## Exercise: comparing Debye temperature, elastic constant C12, elastic constant C13 and elastic constant C33 across crystals that contain oxygen

We start from a table of 9 crystals that contain oxygen. The columns give the Debye temperature, elastic constant C12, elastic constant C13 and elastic constant C33, which were obtained from SCAN calculations run in VASP 6.6.1.

| crystal | elastic Debye temperature (K) | C12 (GPa) | C13 (GPa) | C33 (GPa) |
|---|---|---|---|---|
| YAlO3 (R32) | 620.0 | 157.3 | 128.3 | 235.4 |
| Ba2ZrPbO6 (P4/mmm) | 459.2 | 78.3 | 79.2 | 275.3 |
| Ba2ZrSnO6 (P4/mmm) | 538.3 | 90.4 | 90.7 | 322.4 |
| ZrAl2PbO6 (P4/mmm) | 670.0 | 157.1 | 129.8 | 374.2 |
| MgZrAl2O6 (P4/mmm) | 806.9 | 112.7 | 122.3 | 396.9 |
| SrZrAl2O6 (P4/mmm) | 808.0 | 146.3 | 120.1 | 403.5 |
| CaZrAl2O6 (P4/mmm) | 873.2 | 127.9 | 118.8 | 427.6 |
| TiO2 (P4_2/mnm) | 770.7 | 215.1 | 165.0 | 502.2 |
| HfO2 (P4_2/mnm) | 500.1 | 211.1 | 164.0 | 509.3 |

As a rule, elastic constant C13 and elastic constant C12 move together in this table. A higher elastic constant C13 tends to come with a higher elastic constant C12, though not in every case. A departure from this is found for ZrAl2PbO6 and YAlO3. Although the elastic constant C13 of ZrAl2PbO6 is higher (129.8 GPa versus 128.3 GPa), its elastic constant C12 is lower (157.1 GPa versus 157.3 GPa). Going down the group in the series MgZrAl2O6 112.7 GPa, CaZrAl2O6 127.9 GPa, SrZrAl2O6 146.3 GPa, the elastic constant C12 grows steadily from one crystal to the next. Reading down the elastic constant C12 column, TiO2 has the highest value at 215.1 GPa, and Ba2ZrPbO6 has the lowest at 78.3 GPa.